Calculated minimum direct gaps for crystals that contain gallium

We calculated the minimum direct gaps of 9 crystals that contain gallium with WC, using GPAW. The results are shown in the table below. These calculations did not relax the structures themselves. The structures had already been relaxed with r2SCAN. The mean atomic mass is not a result of the calculations. It follows directly from the chemical formula.

\begin{tabular}{lrrr}
\hline
crystal & structure & minimum direct gap (eV) & mean atomic mass (u) \\
\hline
NbGaO4 & C2/m & 3.829 & 38 \\
GaB2SbP2 & P3m1 & 0.532 & 46 \\
GaInP2 & P-4m2 & 0.888 & 62 \\
GaIn2P3 & Imm2 & 0.745 & 65 \\
Zn4AlGaO7 & P6\_3/mmc & 1.130 & 36 \\
Al2GaSb2As & Imm2 & 0.492 & 74 \\
GaInAsP & R3m & 0.265 & 73 \\
Ga2O3 & C2/m & 2.196 & 37 \\
GaCuS2 & R-3m & 1.365 & 49 \\
\hline
\end{tabular}

In this table, a larger minimum direct gap mostly comes with a lower mean atomic mass. We should read this as a tendency, since not every pair of crystals follows it. We can see an exception when we compare NbGaO4 with Zn4AlGaO7. NbGaO4 has the larger minimum direct gap (3.829 eV against 1.130 eV), and yet its mean atomic mass of 38 u is higher than the 36 u of Zn4AlGaO7. The crystal with the largest minimum direct gap is NbGaO4 (3.829 eV), and the one with the smallest minimum direct gap is GaInAsP (0.265 eV).